The table below gives formation energy and static permittivity for 9 crystals of three elements, calculated with SOGGA using VASP.

| crystal | formation energy (eV/atom) | static relative permittivity |
|---|---|---|
| YAlO3 (R-3c) | -3.37 | 48.8 |
| Mg3BeSe4 (P-43m) | -0.99 | 7.8 |
| MgBe3Se4 (P-43m) | -0.77 | 8.2 |
| Y3AlO6 (R3) | -3.37 | 16.3 |
| LaScO3 (P-6m2) | -3.22 | 16.4 |
| YAl3O6 (R3) | -3.13 | 13.8 |
| NaGaSe2 (I-42d) | -0.78 | 9.7 |
| LaLuO3 (P-6m2) | -3.24 | 13.9 |
| Hf3SiO8 (Immm) | -3.27 | 31.9 |

Across the table, a higher static permittivity tends to go with a lower formation energy. Hf3SiO8 and Y3AlO6 go against this tendency. Hf3SiO8 has the higher static permittivity of the two (31.9 against 16.3), yet its formation energy (-3.27 eV/atom) is higher than that of Y3AlO6 (-3.37 eV/atom). If you separate the 3 crystals that contain selenium from the others, their mean static permittivity is 8.6, against 23.5 for the remainder. YAlO3 has the highest static permittivity in the table, at 48.8. The lowest static permittivity belongs to Mg3BeSe4, at 7.8.